We calculate the mean nearest-neighbour distance, density and lattice thermal conductivity at 300 K of 13 crystals of space group P3m1 with PET-MAD-S 1.6 in UPET and collect the values in the table below. Unlike the other columns, the mean atomic mass follows directly from the formula.

\begin{tabular}{lrrrr}
\hline
crystal & mean nearest-neighbour distance (Å) & density (g/cm³) & lattice thermal conductivity at 300 K (W/(m K)) & mean atomic mass (u) \\
\hline
BeHgS2 & 2.204 & 5.8 & 3.78 & 68.4 \\
ZnCd2Se3 & 2.552 & 5.5 & 5.14 & 87.9 \\
ScAlAs2 & 2.501 & 3.6 & 5.92 & 55.4 \\
Ga2InSb2P & 2.550 & 5.3 & 8.10 & 88.1 \\
GaIn5As6 & 2.594 & 5.5 & 15.64 & 91.1 \\
AlGa2InAs4 & 2.480 & 5.0 & 20.89 & 72.6 \\
AlGa5As2P4 & 2.351 & 4.2 & 28.25 & 54.1 \\
Ga2InP3 & 2.387 & 4.4 & 37.81 & 57.9 \\
AlGa2P3 & 2.361 & 3.5 & 49.78 & 43.2 \\
ScIn5N6 & 2.145 & 6.3 & 54.26 & 58.6 \\
AlIn3N4 & 2.050 & 6.2 & 54.89 & 53.4 \\
HfSiC2 & 1.984 & 7.3 & 70.55 & 57.6 \\
Ga3AlN4 & 1.924 & 5.4 & 143.76 & 36.5 \\
\hline
\end{tabular}

The lattice thermal conductivity at 300 K peaks at 143.76 W/(m K) for Ga3AlN4 and bottoms out at 3.78 W/(m K) for BeHgS2. The table shows a tendency for the lattice thermal conductivity at 300 K to decrease as the mean nearest-neighbour distance increases. GaIn5As6 breaks the pattern relative to BeHgS2. Its mean nearest-neighbour distance is larger (2.594 Å against 2.204 Å), and still its lattice thermal conductivity at 300 K is higher (15.64 W/(m K) against 3.78 W/(m K)). We split the table: the 3 crystals that contain nitrogen average 84.30 W/(m K) in lattice thermal conductivity at 300 K, the others 24.59 W/(m K).